### Table of net spin moment per atom and ionisation energy for films that contain sodium

The table below gives the net spin moment per atom and ionisation energy of 10 films that contain sodium, calculated with PBEsol in VASP 6.6.1.

| crystal | crystal structure | film | net moment per atom (μB) | ionisation energy (eV) |
|---|---|---|---|---|
| NaPrS2(11-20) | R-3m | 6.1 Å | 0.5 | 3.20 |
| Na2CeYSe4(010) | C2/m | 4.2 Å | 0.1 | 3.30 |
| Na2LiNi3O6(001) | P-1 | 6.2 Å | 0.2 | 3.47 |
| NaCrS2(11-20) | P-3m1 | 7.0 Å | 0.8 | 4.10 |
| NaMoF6(001) | Fm-3m | 4.2 Å | 0.1 | 5.22 |
| NaGdSeS(11-20) | R3m | 4.1 Å | 1.8 | 5.33 |
| Na2CuF4(010) | P2_1/c | 4.6 Å | 0.1 | 5.52 |
| Cs2NaFeF6(110) | Fm-3m | 12.3 Å | 0.5 | 5.80 |
| NaNiO2(100) | C2/m | 5.0 Å | 0.2 | 6.47 |
| NaCoF4(010) | Cmmm | 14.2 Å | 0.7 | 7.38 |

The net spin moment per atom and the ionisation energy of these crystals do not follow each other in any clear way. The mean net spin moment per atom is 1.0 μB for the 3 crystals that contain sulfur and 0.3 μB for all the others.